# Summary of layer spacing and density of states near the Fermi level for sheets that contain tellurium

Listed here are 6 sheets that contain tellurium with their layer spacing and density of states near the Fermi level, all calculated at the vdW-DF-C09 level using SIESTA.

| crystal | form | layer spacing (Å) | DOS within 0.2 eV of the Fermi level (states/eV per atom) |
|---|---|---|---|
| NiSb2Te4 | 2 layers | 13.3153 | 0.69 |
| SrZrTe6 | 2 layers | 12.6298 | 0.38 |
| ZrTeSe | 3 layers | 6.4052 | 0.22 |
| NbTeS | 2 layers | 6.3690 | 1.12 |
| HfTeS | 2 layers | 6.2579 | 0.22 |
| CoTe2 | 2 layers | 5.5904 | 0.66 |

We see no obvious link between layer spacing and density of states near the Fermi level in this set. NbTeS and HfTeS have nearly the same layer spacing (6.3690 Å and 6.2579 Å) but clearly different densities of states near the Fermi level (1.12 states/eV per atom and 0.22 states/eV per atom).